The table lists the formation energy, elastic constant C33 and elastic constant C11 of 8 crystals that contain rubidium, calculated with PET-MAD-S 1.6 in UPET.

| crystal | structure | formation energy (eV/atom) | C33 (GPa) | C11 (GPa) |
|---|---|---|---|---|
| RbInPbP2 | P-4m2 | -0.1590 | 36.49 | 23 |
| Rb4PBr | P-6m2 | -0.8357 | 16.22 | 25 |
| CsRbSI3Br3 | R3m | -0.9602 | 22.42 | 20 |
| RbBr2Cl | P4/mmm | -1.2075 | 52.13 | 18 |
| Rb2CdPbBr6 | P4/mmm | -1.5225 | 48.15 | 50 |
| Rb4HCl3 | P4/mmm | -1.7304 | 36.98 | 27 |
| Rb2CdPbF6 | P4/mmm | -2.6862 | 105.55 | 108 |
| Rb4TiPtF12 | P-3m1 | -2.9923 | 41.04 | 60 |

The formation energy ranges from -2.9923 eV/atom for Rb4TiPtF12 to -0.1590 eV/atom for RbInPbP2. As a rule, though with exceptions, the crystals with a higher elastic constant C11 have a lower formation energy. The tendency does not hold for RbInPbP2 and RbBr2Cl. Although RbInPbP2 has the higher elastic constant C11, 23 GPa compared with 18 GPa, its formation energy of -0.1590 eV/atom is higher than the -1.2075 eV/atom of RbBr2Cl.